**Data set of Debye temperatures for crystals of space group C2/m**

The Debye temperatures given here for 11 crystals of space group C2/m were obtained by calculation, using SevenNet-0 as implemented in SevenNet. The column with the mean atomic mass is derived from the formula of each crystal rather than calculated.

| crystal | mean atomic mass (u) | elastic Debye temperature (K) |
|---|---|---|
| Na3TiCo2O6 | 27.56 | 377.6 |
| ScAl3Ga2N6 | 29.12 | 827.0 |
| Sc5InN6 | 35.30 | 659.0 |
| SiGeSn2O8 | 38.84 | 637.2 |
| AlIn2Cu3O6 | 45.27 | 358.9 |
| FeCo4 | 58.32 | 395.2 |
| ZrHfSi4 | 63.68 | 401.8 |
| W2MoSi6 | 70.24 | 377.3 |
| La8TeSe2SO8 | 77.84 | 300.1 |
| Ni2PtRh2Ru | 103.23 | 316.8 |
| Cd2Pb3Te2Se3 | 133.85 | 166.1 |

The highest Debye temperature in the table belongs to ScAl3Ga2N6, at 827.0 K. The lowest belongs to Cd2Pb3Te2Se3, at 166.1 K. The mean atomic mass and the Debye temperature tend to run in opposite directions here: a higher mean atomic mass usually comes with a lower Debye temperature. SiGeSn2O8 and Na3TiCo2O6 go against this tendency. The mean atomic mass of SiGeSn2O8 (38.84 u) is higher than that of Na3TiCo2O6 (27.56 u), yet its Debye temperature (637.2 K) is higher than the Debye temperature of Na3TiCo2O6 (377.6 K).